We calculated the minimum direct gaps of 6 crystals that contain mercury. The method was TPSS, and the program was VASP 6.6.1. Structural relaxation was done separately, using r2SCAN. The mean atomic mass is not a calculated result. It follows directly from the chemical formula.

```
crystal           mean atomic mass (u)  minimum direct gap (eV)
MgCd2HgTe4 (Cm)                 120.01                    0.781
MgCd2HgSe4 (Cm)                  95.70                    0.770
HfCu2HgSeS3 (Cm)                 85.17                    0.718
MgCd2HgS4 (Cm)                   72.24                    1.288
CsHgAs3O6 (R3)                   59.48                    1.996
HgSO4 (Pmn2_1)                   49.44                    2.075
```

The mean atomic mass generally decreases with increasing minimum direct gap. This holds for most, though not necessarily all, of the crystals. Compare MgCd2HgTe4 with HfCu2HgSeS3. The minimum direct gap is 0.781 eV for MgCd2HgTe4 and 0.718 eV for HfCu2HgSeS3. The mean atomic mass, however, is 120.01 u for MgCd2HgTe4 and 85.17 u for HfCu2HgSeS3, so that of MgCd2HgTe4 is higher.